## Films that contain chromium compared by maximum atomic spin moment, mean nearest-neighbour distance and work function

For 9 films that contain chromium, we calculated the maximum atomic spin moment, mean nearest-neighbour distance and work function with PBEsol in GPAW, and the results are listed in the table.

| crystal | crystal structure | film | max. spin moment of an atom (μB) | mean nearest-neighbour distance (Å) | work function (eV) |
|---|---|---|---|---|---|
| Ta6Cr4C5(11-20) | – | 8 Å, Cr at the surface | 1.50 | 2.0368 | 4.266 |
| NbCrC2(001) | – | 9 Å, Cr at the surface | 1.78 | 2.0428 | 4.731 |
| NbCrSi4(0001) | – | 9 Å, Cr at the surface | 2.15 | 2.4961 | 4.567 |
| HfTiCrN3(010) | Imm2 | 4.3 Å | 2.42 | 2.0831 | 3.275 |
| CrCuS2(11-20) | R3m | 6.9 Å | 2.72 | 2.2335 | 4.875 |
| CrPtSb2(10-10) | – | 7 Å, Sb at the surface | 2.93 | 2.6803 | 4.742 |
| CrSn2(0001) | – | 7 Å, Cr at the surface | 3.09 | 2.8203 | 4.205 |
| CrCdTe2(010) | R3m | 6.7 Å | 3.48 | 2.6610 | 4.571 |
| Mn3CrTe4(10-10) | P-3m1 | 7.1 Å | 3.57 | 2.7161 | 4.538 |

On the whole, mean nearest-neighbour distance and maximum atomic spin moment move in the same direction here. Crystals with a larger mean nearest-neighbour distance mostly show a larger maximum atomic spin moment. A counterexample is NbCrSi4(0001), which has a larger mean nearest-neighbour distance than HfTiCrN3(010) (2.4961 Å against 2.0831 Å) and still a maximum atomic spin moment that is smaller (2.15 μB against 2.42 μB). The maximum atomic spin moment runs from 1.50 μB for Ta6Cr4C5(11-20) up to 3.57 μB for Mn3CrTe4(10-10).